This table covers 11 crystals that contain cadmium. Their effective electron mass and minimum direct gap were obtained from calculations with GLLB-SC in GPAW. The geometries used here come from an earlier relaxation with PBEsol. The column for mean atomic mass reflects only the formula of each crystal, not any calculated property.

```
crystal	structure	electron mass (mₑ)	minimum direct gap (eV)	mean atomic mass (u)
ZnCdMo2O8	P2	1.92	4.003	41.5
Zn3CdF8	C2/m	0.50	6.258	38.4
BeCd2HgS4	Pmm2	0.20	2.075	70.3
MgCd3Se2S2	Cm	0.17	2.281	72.9
Zn2CdSeS2	Imm2	0.16	2.425	64.4
Cd2PI	P3m1	0.14	0.790	95.7
MgCd2HgSe4	Cm	0.12	1.541	95.7
Cd3HgSeS3	Pm	0.11	1.310	89.1
Zn3Cd3Te5S	Cm	0.11	1.348	100.3
MgCd2HgTe4	Cm	0.10	1.497	120.0
Zn2Cd4Te5Se	Pmm2	0.09	1.407	108.1
```

Among the crystals listed, Zn3CdF8 has the largest minimum direct gap, at 6.258 eV, and Cd2PI the smallest minimum direct gap, at 0.790 eV. As the minimum direct gap increases, the mean atomic mass tends to decrease. One departure from the trend concerns MgCd2HgTe4 and Cd2PI. The minimum direct gap is 1.497 eV for MgCd2HgTe4 and 0.790 eV for Cd2PI, while the mean atomic mass is 120.0 u and 95.7 u respectively, so the mean atomic mass of MgCd2HgTe4 is higher. The tendency is also broken by Zn2Cd4Te5Se and Cd3HgSeS3, since the larger minimum direct gap belongs to Zn2Cd4Te5Se (1.407 eV, against 1.310 eV for Cd3HgSeS3) while Zn2Cd4Te5Se has the higher mean atomic mass (108.1 u, against 89.1 u). Averaged over the 5 crystals that contain zinc, the minimum direct gap is 3.088 eV, compared with 1.582 eV for the remaining entries.

The results say nothing about whether all of these crystals can be produced, and some are purely hypothetical.